# Notes on mean nearest-neighbour distance, net spin moment per atom and band gap in crystals that contain magnesium

Table of mean nearest-neighbour distance, net spin moment per atom and band gap, calculated with PBEsol in VASP 6.6.1, covering 6 crystals that contain magnesium.

| crystal | mean nearest-neighbour distance (Å) | net moment per atom (μB) | band gap (eV) |
|---|---|---|---|
| Mg14MnCuO16 (P4/mmm) | 2.0829 | 0.1 | 0.0 |
| Li2MgMn3O8 (R-3m) | 1.9089 | 0.6 | 0.7 |
| MgCoO2 (P4/mmm) | 1.9571 | 0.4 | 0.0 |
| SrMgZrVO6 (F-43m) | 2.0831 | 0.1 | 0.0 |
| MgMn4Cd3O8 (P3m1) | 2.0308 | 1.2 | 0.0 |
| MgCd2CoO4 (Cm) | 2.0206 | 0.0 | 0.0 |

In crystals whose band gap is larger, the mean nearest-neighbour distance is mostly smaller. Range of mean nearest-neighbour distance: from 1.9089 Å for Li2MgMn3O8 up to 2.0831 Å for SrMgZrVO6.